## Tabulated volume per atom and lattice parameter c for crystals with the rutile structure that contain oxygen

For 7 crystals with the rutile structure that contain oxygen, the volume per atom and lattice parameter c were computed with MACE 0.3.16 using MACE-MPA-0. The values are collected in the table below.

```json
[
  {"crystal": "PbO2", "volume per atom (Å³)": 14.87, "c (Å)": 3.42},
  {"crystal": "SiO2", "volume per atom (Å³)": 8.12, "c (Å)": 2.70},
  {"crystal": "SnO2", "volume per atom (Å³)": 12.53, "c (Å)": 3.23},
  {"crystal": "GeO2", "volume per atom (Å³)": 9.73, "c (Å)": 2.91},
  {"crystal": "ZrO2", "volume per atom (Å³)": 13.33, "c (Å)": 3.30},
  {"crystal": "PtO2", "volume per atom (Å³)": 11.29, "c (Å)": 3.26},
  {"crystal": "NbO2", "volume per atom (Å³)": 12.23, "c (Å)": 2.95}
]
```

The volume per atom ranges from 8.12 Å³ for SiO2 to 14.87 Å³ for PbO2. Crystals with a larger lattice parameter c tend to have a larger volume per atom as well. The tendency is not without exceptions. Thus PtO2 has a larger lattice parameter c than SnO2 (3.26 Å against 3.23 Å), yet its volume per atom is smaller: 11.29 Å³ compared with 12.53 Å³.